The table below lists the formation energy and mean nearest-neighbour distance of 13 crystals of space group R3, calculated with PBE in VASP 6.6.1. No calculation is behind the mean atomic mass. It is fixed by the formula.

\begin{tabular}{lrrr}
\hline
crystal & mean atomic mass (u) & formation energy (eV/atom) & mean nearest-neighbour distance (Å) \\
\hline
Ru4Ge3Pb & 103.67 & 0.0137 & 2.525 \\
Ni3Si4Ge & 45.13 & -0.0287 & 2.418 \\
Ru4SiSn3 & 98.56 & -0.1053 & 2.533 \\
Co4Si3Ge & 49.08 & -0.4906 & 2.332 \\
AlGaIn2Se6 & 80.02 & -0.5095 & 2.584 \\
TaWMoN3 & 83.79 & -0.5312 & 2.201 \\
AlB5N6 & 13.76 & -1.0633 & 1.598 \\
CoNi2WO6 & 45.62 & -1.2322 & 1.963 \\
GaIn2BiO6 & 60.43 & -1.4733 & 2.101 \\
LuGaIn2O6 & 57.03 & -2.1185 & 2.079 \\
Li2TaPO6 & 32.18 & -2.3226 & 1.823 \\
HfTiGaCuO6 & 45.56 & -2.3608 & 1.955 \\
Sr3CaSc2Ru2O12 & 39.35 & -2.4879 & 2.086 \\
\hline
\end{tabular}

Crystals with a higher formation energy mostly have a larger mean nearest-neighbour distance as well, though not in every case. Compare AlB5N6 with Sr3CaSc2Ru2O12. The formation energy of AlB5N6 is higher (−1.0633 eV/atom against −2.4879 eV/atom), yet its mean nearest-neighbour distance (1.598 Å) is smaller than that of Sr3CaSc2Ru2O12 (2.086 Å). Averaged over the 6 crystals that contain oxygen, the formation energy is −1.9992 eV/atom, against −0.3878 eV/atom for the rest.